# Computed mean nearest-neighbour distance, elastic constant C13 and Poisson's ratio for a set of crystals that contain niobium

The table lists the mean nearest-neighbour distance, elastic constant C13 and Poisson's ratio of 8 crystals that contain niobium, calculated with MACE-MPA-0 in MACE 0.3.16.

| crystal | mean nearest-neighbour distance (Å) | C13 (GPa) | Poisson's ratio |
|---|---|---|---|
| Li2TaNbO6 (P4/m) | 2.0722 | 57.44 | 0.229 |
| Ba3ZrNb2O9 (P4/mmm) | 2.2551 | 87.97 | 0.289 |
| BaSrNb2O6 (P4/mmm) | 2.2175 | 88.87 | 0.306 |
| TiTaNbRu3 (P4mm) | 2.6827 | 151.08 | 0.357 |
| NbCo6Mo (P4/mmm) | 2.5514 | 155.88 | 0.290 |
| NbVC (P3m1) | 2.0943 | 158.00 | 0.364 |
| Zr2HfNbO8 (R-3m) | 2.1900 | 223.07 | 0.344 |
| HfNb3O8 (R-3m) | 2.1711 | 252.79 | 0.377 |

Where the elastic constant C13 is higher, the Poisson's ratio is mostly higher too. Compare NbCo6Mo and BaSrNb2O6. The elastic constant C13 is higher for NbCo6Mo (155.88 GPa) than for BaSrNb2O6 (88.87 GPa), while the Poisson's ratio is lower for NbCo6Mo (0.290) than for BaSrNb2O6 (0.306).